A table of density and mean nearest-neighbour distance for crystals that contain tin

We calculated the density and mean nearest-neighbour distance of 18 crystals that contain tin with r2SCAN+rVV10 in VASP, and the results are listed below. Unlike the other columns, the mean atomic mass needs no calculation: it comes straight from the formula.

| crystal | structure | density (g/cm³) | mean atomic mass (u) | mean nearest-neighbour distance (Å) |
|---|---|---|---|---|
| PtSiSnC | R3m | 9.7 | 88.47 | 2.093 |
| CdSnO2 | P4mm | 6.6 | 65.78 | 2.179 |
| GeSn4C3 | R3m | 6.5 | 72.94 | 2.242 |
| Si3Ge11Sn2 | Pm | 4.9 | 70.04 | 2.450 |
| SiSn | P3m1 | 4.5 | 73.40 | 2.519 |
| CdSnS2 | P-6m2 | 4.0 | 73.81 | 2.544 |
| HfPt2SnSe8 | P2/m | 7.7 | 109.93 | 2.560 |
| WSn2Se3S3 | P3m1 | 6.1 | 83.82 | 2.574 |
| MoSnSe4 | P-6m2 | 6.3 | 88.42 | 2.637 |
| CuSn | P6/mmm | 8.0 | 91.13 | 2.705 |
| Sn3TeSe5 | R3 | 5.9 | 97.62 | 2.736 |
| Sn3TeSe5 | P3m1 | 5.9 | 97.62 | 2.746 |
| CdAuSn | P6_3/mmc | 10.9 | 142.70 | 2.878 |
| CdSnTeSe | Pm | 6.6 | 109.42 | 2.880 |
| HgSnBi2 | R3m | 8.1 | 184.31 | 2.888 |
| SnCl2 | fluorite | 3.9 | 63.20 | 2.974 |
| Sn3PbSe4 | Pm-3m | 6.7 | 109.90 | 3.008 |
| SnBiSbTe4 | R3m | 7.0 | 137.12 | 3.060 |

Of all the crystals in the table, CdAuSn has the highest density at 10.9 g/cm³, while SnCl2 has the lowest density at 3.9 g/cm³. The mean atomic mass and the density mostly go up together in this table: a higher mean atomic mass usually comes with a higher density. Not all crystals follow this pattern. The mean atomic mass is higher for Sn3TeSe5 (R3) (97.62 u) than for CdSnO2 (65.78 u), whereas the density of Sn3TeSe5 (R3) (5.9 g/cm³) is lower than that of CdSnO2 (6.6 g/cm³). Sn3TeSe5 (R3) is less dense than CdSnO2 even though its atoms are heavier. The reason is that they take up more room: the volume per atom is 27.5 Å³ for Sn3TeSe5 (R3) against 16.5 Å³ for CdSnO2. Since density is the mean atomic mass divided by the volume per atom, the extra room more than makes up for the extra mass. The mean atomic mass of PtSiSnC, 88.47 u, is very close to that of MoSnSe4, 88.42 u. Their density is not: 9.7 g/cm³ for PtSiSnC and 6.3 g/cm³ for MoSnSe4.